On the electron affinity, ionisation energy and minimum direct gap of films with (110) faces

The table below lists the electron affinity, ionisation energy and minimum direct gap of 6 films with (110) faces, as calculated with PBE+D3 in GPAW 26.7.0. Prior to these calculations, r2SCAN had been used to relax the crystal structures.

```
crystal,crystal structure,film,electron affinity (eV),ionisation energy (eV),minimum direct gap (eV)
AlN(110),zinc blende,6.2 Å,3.148,5.68,2.75
AgGaS2(110),I-42d,4.1 Å,3.666,6.27,2.81
SiO2(110),rutile,14.8 Å,3.853,7.75,3.90
InAs(110),zinc blende,8.6 Å,3.858,4.80,0.94
SiGeO4(110),C222_1,14.9 Å,3.872,8.18,4.36
MgSnAs2(110),I-42d,10.8 Å,4.311,5.14,0.99
```

Across these crystals, the minimum direct gap varied without any evident pattern with respect to the electron affinity. The largest electron affinity in the table was that of MgSnAs2(110) (4.311 eV), and the smallest was that of AlN(110) (3.148 eV). For SiO2(110) and InAs(110), the electron affinity was close (3.853 eV and 3.858 eV), whereas the minimum direct gap was not: 3.90 eV for SiO2(110) and 0.94 eV for InAs(110).